Cadmium-doped crystals: change in volume per atom and distance to the site's neighbours

The table below lists the change in volume per atom and distance to the site's neighbours of 10 cadmium-doped crystals, calculated with PBE in GPAW 26.7.0.

```
crystal     crystal structure                                                             defect  change in volume (%)  mean distance to neighbours (Å)
GaInBi2                  R-3m                                         Cd-doped, cell of 28 atoms                -0.459                             3.11
CaGe2               CdI2 type                                         Cd-doped, cell of 27 atoms                -0.338                             3.07
AlInSbAs                 Pmm2                                         Cd-doped, cell of 32 atoms                -0.321                             2.74
GaIn3As4                  R3m                                         Cd-doped, cell of 32 atoms                -0.273                             2.63
Hg3Te2S                  P3m1                                         Cd-doped, cell of 24 atoms                -0.206                             2.83
NaH                    I4/mmm  Cd-doped, +1% biaxial strain in the (001) plane, cell of 32 atoms                 0.045                             2.39
Zn2Hg2SeS3               P3m1                                         Cd-doped, cell of 48 atoms                 0.975                             2.61
Al2In2AsP3                R3m                                         Cd-doped, cell of 32 atoms                 1.199                             2.60
Zn5HgTeS5                P3m1                                         Cd-doped, cell of 36 atoms                 1.382                             2.55
Ga2CuAgSe4                I-4                                         Cd-doped, cell of 32 atoms                 1.654                             2.68
```

The largest distance to the site's neighbours in the table belonged to Cd-doped GaInBi2, at 3.11 Å, and the smallest to Cd-doped NaH, at 2.39 Å. A larger distance to the site's neighbours mostly went together with a smaller change in volume per atom. Cd-doped Ga2CuAgSe4 and Cd-doped NaH went against this trend. Cd-doped Ga2CuAgSe4 had the larger distance to the site's neighbours of the two (2.68 Å against 2.39 Å), yet its change in volume per atom was larger: 1.654 % against 0.045 %. A pair with almost equal distance to the site's neighbours but distinct change in volume per atom was Cd-doped GaIn3As4 and Cd-doped Zn2Hg2SeS3: 2.63 Å and 2.61 Å, against -0.273 % and 0.975 %.